The table collects r2SCAN results from the unnamed code for the elastic constant C44 and elastic constant C13 of 10 crystals of four elements. Unlike the other columns, the mean atomic mass comes directly from the formula rather than from the calculations.

| crystal | structure | C44 (GPa) | mean atomic mass (u) | C13 (GPa) |
|---|---|---|---|---|
| MgZnCdTe3 | P3m1 | 13.68 | 97.48 | 26.9 |
| Ga2CuAgSe4 | I-4 | 31.95 | 78.34 | 53.7 |
| HfNbCN | P3m1 | 111.87 | 74.35 | 127.0 |
| YSc2InAs4 | I4/mmm | 40.63 | 74.17 | 43.0 |
| Ca4BiPO | I4mm | 35.03 | 59.47 | 24.9 |
| Cu2ZnSnS4 | I-42m | 43.99 | 54.93 | 63.9 |
| HfTi3Al2C2 | P3m1 | 115.99 | 50.01 | 64.8 |
| Al4Co2CuRu | I4/mmm | 137.91 | 48.80 | 144.5 |
| Li2TaNbO6 | R3 | 75.52 | 38.37 | 76.4 |
| Y2Sc5AlN8 | P4/mmm | 157.16 | 33.85 | 114.7 |

Of all crystals listed, Y2Sc5AlN8 shows the highest elastic constant C44, at 157.16 GPa, while MgZnCdTe3 shows the lowest, at 13.68 GPa. In most cases, the crystal with the higher elastic constant C44 also has the higher elastic constant C13. Compared with Ga2CuAgSe4, YSc2InAs4 has a higher elastic constant C44 (40.63 GPa against 31.95 GPa) but a lower elastic constant C13 (43.0 GPa against 53.7 GPa), contrary to the trend. The mean elastic constant C44 is 137.02 GPa among the 3 crystals that contain aluminium and 50.38 GPa among the others.